## Calculated formation energy, density and volume per atom for crystals of space group Cm

The following table gives formation energy, density and volume per atom for 8 crystals of space group Cm, as calculated by GPAW 26.7.0 at the PBEsol level. The column for mean atomic mass is computed from the formula alone.

| crystal | formation energy (eV/atom) | mean atomic mass (u) | density (g/cm³) | volume per atom (Å³) |
|---|---|---|---|---|
| Ge5SnC6 | 0.4734 | 46.16 | 6.07 | 12.63 |
| TaNbP4 | -0.7945 | 66.29 | 7.05 | 15.61 |
| Ga4In2As3P3 | -0.2821 | 68.85 | 4.92 | 23.26 |
| Si4Ge7Sn3 | 0.0561 | 69.78 | 4.79 | 24.17 |
| HfW2MoSi5 | -0.3187 | 86.95 | 9.96 | 14.50 |
| Ta4Nb2AsPC4 | -0.2016 | 88.63 | 10.60 | 13.89 |
| Hf3TeSe4S | -1.2823 | 112.33 | 7.38 | 25.29 |
| ZrHfPb2Se6 | -0.7954 | 115.79 | 6.18 | 31.12 |

A larger volume per atom mostly goes with a lower formation energy. The tendency does not hold for Si4Ge7Sn3 compared with HfW2MoSi5. Although Si4Ge7Sn3 has the larger volume per atom (24.17 Å³, against 14.50 Å³ for HfW2MoSi5), its formation energy of 0.0561 eV/atom is higher than the -0.3187 eV/atom of HfW2MoSi5.

The largest volume per atom in the table is that of ZrHfPb2Se6 (31.12 Å³), the smallest that of Ge5SnC6 (12.63 Å³). The 3 crystals that contain hafnium have a mean volume per atom of 23.64 Å³. For the others, the mean is 17.91 Å³.